# Numerical experiment: maximum zone-centre phonon frequency without LO shift, minimum direct gap and mean nearest-neighbour distance of crystals that contain selenium

For each of 6 crystals that contain selenium, the maximum zone-centre phonon frequency without LO shift, minimum direct gap and mean nearest-neighbour distance were calculated with SOGGA in VASP and entered in the table below.

```
crystal       structure  max. phonon at Γ, no LO shift (cm⁻¹)  minimum direct gap (eV)  mean nearest-neighbour distance (Å)
ZnSe        zinc blende                                213.56                      1.3                                2.433
Mg2AlCuSe4        I-42m                                346.75                      1.4                                2.442
MgZn2SeS2         I-4m2                                365.69                      2.0                                2.366
Zn2BeSeS2         I-4m2                                546.97                      2.4                                2.245
In4SeC2S            I-4                                622.10                      0.5                                2.285
Al4SeC2S            I-4                                763.87                      1.3                                2.074
```

The mean nearest-neighbour distance ranges from 2.074 Å for Al4SeC2S to 2.442 Å for Mg2AlCuSe4. Sorting the table by maximum zone-centre phonon frequency without LO shift shows the mean nearest-neighbour distance decreasing for the most part. A departure from this is found for Mg2AlCuSe4 and ZnSe. Although the maximum zone-centre phonon frequency without LO shift of Mg2AlCuSe4 is higher (346.75 cm⁻¹ versus 213.56 cm⁻¹), its mean nearest-neighbour distance is larger (2.442 Å versus 2.433 Å).